The table below contains 11 films that contain gallium, together with their mean nearest-neighbour distance and surface energy as calculated in UPET with PET-OMat-S.

```
crystal            crystal structure   film  mean nearest-neighbour distance (Å)  surface energy (J/m²)
GaAlN2(11-20)                    R3m  9.5 Å                               1.8765                  1.994
GaBAs2(11-20)                   P3m1  7.4 Å                               2.1932                  0.321
AlGa4P5(100)                    Imm2  7.8 Å                               2.3556                  0.774
GaAs(11-20)                 wurtzite  8.0 Å                               2.4614                  0.479
AlGa2As3(11-20)                 P3m1  8.1 Å                               2.4656                  0.602
AlGa2SbAs2(11-20)               P3m1  6.3 Å                               2.5101                  0.547
Ga3In2As5(100)                    C2  9.2 Å                               2.5671                  0.666
Al3GaSb3As(11-20)                R3m  8.6 Å                               2.5985                  0.509
Ti2Ga(10-10)                P6_3/mmc  3.9 Å                               2.6158                  1.966
GaIn5Pt3(100)                  I-4m2  6.8 Å                               2.7153                  0.705
Hf2Ga(101)                    I4/mcm  8.3 Å                               2.7723                  1.787
```

The surface energy ranges from 0.321 J/m² for GaBAs2(11-20) to 1.994 J/m² for GaAlN2(11-20). Within this table, the surface energy and the mean nearest-neighbour distance appear to be unrelated. Although the surface energy of GaAlN2(11-20) (1.994 J/m²) is close to that of Ti2Ga(10-10) (1.966 J/m²), their mean nearest-neighbour distance differs clearly: 1.8765 Å against 2.6158 Å.